This table collects calculated volume per atom and density for 8 crystals with the rock-salt structure. The calculations used revPBE+D3(BJ) and were carried out in VASP. The column for mean atomic mass is derived from the formula of each crystal and involves no calculation.

| crystal | mean atomic mass (u) | volume per atom (Å³) | density (g/cm³) |
|---|---|---|---|
| CdSe | 96 | 22.36 | 7.11 |
| CdS | 72 | 19.75 | 6.07 |
| BaS | 85 | 32.58 | 4.32 |
| BaO | 77 | 21.75 | 5.85 |
| InAs | 95 | 22.46 | 7.01 |
| CdO | 64 | 13.32 | 8.00 |
| ZrB | 51 | 14.20 | 5.97 |
| YSb | 105 | 28.36 | 6.17 |

At 32.58 Å³, the volume per atom of BaS is the largest in the set. The volume per atom of CdO, 13.32 Å³, is the smallest. Ranked by volume per atom, the crystals largely follow the same ranking in mean atomic mass, but the match is not exact. BaS is an exception to this: its volume per atom is larger than that of CdSe (32.58 Å³ against 22.36 Å³), yet its mean atomic mass is lower (85 u against 96 u).